# Minimum direct gaps for crystals of four elements: calculated values

Here we have 6 crystals of four elements. Their minimum direct gaps were computed with G0W0@PBE, using VASP 6.6.1. The crystal structures had been relaxed beforehand, using PBEsol. Unlike the other columns, the mean atomic mass needs no calculation, since the formula fixes it.

```
crystal	structure	mean atomic mass (u)	minimum direct gap (eV)
BaSrTi2O6	Pm	41.67	3.915
YAl2GaN4	Pm	33.58	3.846
BaSrTi2O6	P4mm	41.67	3.743
ZrHf2SiO8	Pmm2	50.36	3.106
GaInBi2O6	P-6m2	69.85	2.723
KLiBi2O6	R32	56.00	0.771
```

At one end of the minimum direct gap range we find BaSrTi2O6 (Pm) with 3.915 eV, and at the other end KLiBi2O6 with 0.771 eV. The minimum direct gap and the mean atomic mass tend to move in opposite directions: where the minimum direct gap is larger, the mean atomic mass is mostly lower. Look at BaSrTi2O6 (Pm) and YAl2GaN4 to see that the rule is not strict: BaSrTi2O6 (Pm) has a larger minimum direct gap (3.915 eV against 3.846 eV), but a higher mean atomic mass (41.67 u against 33.58 u).